The table lists 9 crystals of space group I-42d that contain arsenic with their lattice parameter a, minimum optical phonon frequency and maximum zone-centre phonon frequency without LO shift. All values were calculated with LDA in CP2K.

```
crystal  a (Å)  min. optical phonon at Γ (cm⁻¹)  max. phonon at Γ, no LO shift (cm⁻¹)
CaSiAs2  6.789                               61                                   420
In2BiAs  6.351                               32                                   215
In2AsP   5.943                               56                                   326
CdGeAs2  5.889                               44                                   264
CdSiAs2  5.829                               48                                   388
ZnSnAs2  5.786                               61                                   252
ZnGeAs2  5.607                               67                                   277
ZnSiAs2  5.547                               74                                   398
Al2AsP   5.530                              110                                   431
```

Of all entries, CaSiAs2 has the largest lattice parameter a (6.789 Å). At the other end stands Al2AsP, with 5.530 Å. Crystals with a higher minimum optical phonon frequency tend to have a smaller lattice parameter a. The rule is not strict. Not every pair follows this. CaSiAs2 has a minimum optical phonon frequency of 61 cm⁻¹, and CdGeAs2 one of 44 cm⁻¹. The lattice parameter a of CaSiAs2 is larger, however, at 6.789 Å compared with 5.889 Å. The series ZnSiAs2 5.547 Å, ZnGeAs2 5.607 Å, ZnSnAs2 5.786 Å follows one group downwards. At each step the lattice parameter a becomes larger.